# Computed values of surface energy and mean nearest-neighbour distance for films that contain titanium

The following table contains surface energy and mean nearest-neighbour distance for 10 films that contain titanium. The values were calculated with SevenNet 0.13.0 at the SevenNet-0+D3(BJ) level.

| crystal | crystal structure | film | surface energy (J/m²) | mean nearest-neighbour distance (Å) |
|---|---|---|---|---|
| SrTiO3(100) | I4/mcm | 5.6 Å | 1.1 | 1.970 |
| ZrTiO4(001) | P2/c | 7.6 Å | 1.2 | 1.943 |
| Sc2TiSiO7(010) | Cm | 8.8 Å | 1.5 | 1.782 |
| TiO2(100) | C2/m | 5.9 Å | 0.7 | 1.853 |
| Ti2SO(010) | Imm2 | 9.2 Å | 1.9 | 2.128 |
| Sr2ZrTiO6(100) | I4/m | 8.4 Å | 1.3 | 2.057 |
| HfTiO4(100) | C2/m | 10.1 Å | 1.2 | 1.944 |
| Cs2TiBr2Cl4(110) | Imm2 | 18.0 Å | 0.1 | 2.681 |
| TiSiO4(100) | Cmmm | 9.4 Å | 1.2 | 1.787 |
| TiGeO4(010) | Cmmm | 9.6 Å | 1.2 | 1.894 |

For these crystals, the mean nearest-neighbour distance cannot be judged from the surface energy, as no clear trend is seen. The surface energy ranges from 0.1 J/m² for Cs2TiBr2Cl4(110) to 1.9 J/m² for Ti2SO(010).